For this screening we calculated the net spin moments per atom of 16 crystals of three elements using PBEsol as implemented in FLEUR, and the results are collected in the table. Structural relaxation was done in a separate step with LDA, ahead of these calculations. Mean atomic masses are included for reference. They come from the formulas, not from the calculations.

| crystal | structure | mean atomic mass (u) | net moment per atom (μB) |
|---|---|---|---|
| Er2Al3Cu | R-3m | 79.84 | 0.82 |
| MnZnS2 | P4/mmm | 46.11 | 1.06 |
| ErNiSb | half-Heusler | 115.90 | 0.93 |
| FeHO2 | Cmcm | 22.21 | 0.25 |
| AlFe2Re | Heusler | 81.22 | 0.42 |
| RbMnF3 | cubic perovskite | 39.48 | 0.00 |
| LaNdH6 | R-3m | 36.15 | 0.39 |
| TbNiSb | half-Heusler | 113.13 | 2.00 |
| TiClF | P6_3/mmc | 34.10 | 0.28 |
| MnZnTe2 | P-4m2 | 93.88 | 1.23 |
| MnMoN2 | P6_3/mmc | 44.73 | 0.55 |
| MnZnTe2 | Pnnm | 93.88 | 0.77 |
| Zr6MnTe2 | P-62m | 95.28 | 0.09 |
| Mn3FePt12 | P4/mmm | 160.10 | 1.06 |
| RbNiF3 | cubic perovskite | 40.23 | 0.00 |
| EuScAl8 | C2/m | 41.28 | 0.69 |

A nearly equal mean atomic mass, 93.88 u for MnZnTe2 (P-4m2) and 95.28 u for Zr6MnTe2, does not mean a similar net spin moment per atom: here it is 1.23 μB against 0.09 μB. Sorting the table by mean atomic mass shows that the net spin moment per atom mostly increases along with it, in the sense that a higher mean atomic mass tends to go with a larger net spin moment per atom. Compare Zr6MnTe2 with EuScAl8: the mean atomic mass is higher for Zr6MnTe2 (95.28 u against 41.28 u), while the net spin moment per atom is smaller (0.09 μB against 0.69 μB). The same happens with MnZnTe2 (Pnnm) and MnZnS2. Although MnZnTe2 (Pnnm) has the higher mean atomic mass of the two (93.88 u versus 46.11 u), its net spin moment per atom is smaller, with 0.77 μB for MnZnTe2 (Pnnm) against 1.06 μB for MnZnS2. Of all the crystals, 3 contain fluorine. Their mean net spin moment per atom is 0.09 μB, against 0.79 μB for the remaining ones.